## Table of change in volume per atom, distance to the site's neighbours, maximum gap near the Fermi level and maximum atomic spin moment for point defects in crystals that contain cadmium

The table below lists the change in volume per atom, distance to the site's neighbours, maximum gap near the Fermi level and maximum atomic spin moment of 7 point defects in crystals that contain cadmium. All values were calculated with PBEsol in VASP.

```
crystal    crystal structure                      defect  change in volume (%)  mean distance to neighbours (Å)  max. gap near the Fermi level (eV)  max. spin moment of an atom (μB)
Cd3TeO6               P2_1/c                     4.17% N                   0.3                           2.0105                               0.292                             0.495
CdTe             zinc blende                    12.5% Nb                   0.0                           2.7338                               0.600                             1.671
CdSe             zinc blende                    6.25% Mn                  -1.1                           2.5028                               0.298                             4.189
CaCdMo2O8                I-4   V-doped, cell of 24 atoms                  -1.1                           1.7298                               2.477                             0.139
MgCdS2O8                Amm2                     12.5% N                  -1.3                           1.5708                               2.268                             0.515
CdS              zinc blende  Fe-doped, cell of 32 atoms                  -1.8                           2.3056                               0.812                             3.249
MgCdSn2O6                 R3                    12.5% Al                  -2.1                           1.9565                               1.777                             0.088
```

Crystals with a larger maximum gap near the Fermi level mostly have a smaller distance to the site's neighbours, though this is a tendency and not a strict rule. The trend does not hold for CdTe with 12.5% Nb and Cd3TeO6 with 4.17% N. The maximum gap near the Fermi level is 0.600 eV for CdTe with 12.5% Nb and 0.292 eV for Cd3TeO6 with 4.17% N, while the distance to the site's neighbours is 2.7338 Å and 2.0105 Å respectively, so the distance to the site's neighbours of CdTe with 12.5% Nb is larger.

V-doped CaCdMo2O8 has the largest maximum gap near the Fermi level in the table (2.477 eV), and Cd3TeO6 with 4.17% N the smallest (0.292 eV). The mean maximum gap near the Fermi level is 1.703 eV for the 4 crystals that contain oxygen and 0.570 eV for all others.